Values of formation energy and volume per atom in crystals of space group P3m1

We computed the formation energy and volume per atom of 13 crystals of space group P3m1 at the PBE level in VASP, and the table gathers the values.

```
crystal      formation energy (eV/atom)  volume per atom (Å³)
Ga5In3As4N4                        0.07                  19.2
NaLiNbO2                          -1.69                  12.9
La2Au2GeSn                        -0.87                  25.4
Ga8Sb3As2P3                       -0.23                  24.9
FeCoNi                             0.03                  11.2
NiSi9BC9                           0.02                  10.7
WSi2GeO8                          -1.98                  20.9
W3MoB8                            -0.36                   9.2
Ta2W3MoN6                         -0.28                  12.3
SiGe4C3                            0.37                  14.8
Zn2Cd3GeO6                        -1.09                  15.0
Ti8V2C3N3                         -0.97                  11.5
Si3Ge4Sn                           0.07                  23.8
```

The volume per atom ranges from 9.2 Å³ for W3MoB8 to 25.4 Å³ for La2Au2GeSn. The formation energy and the volume per atom vary largely independently of each other across the table. The 5 crystals that contain germanium have a mean volume per atom of 20.0 Å³, compared with 14.0 Å³ for the rest.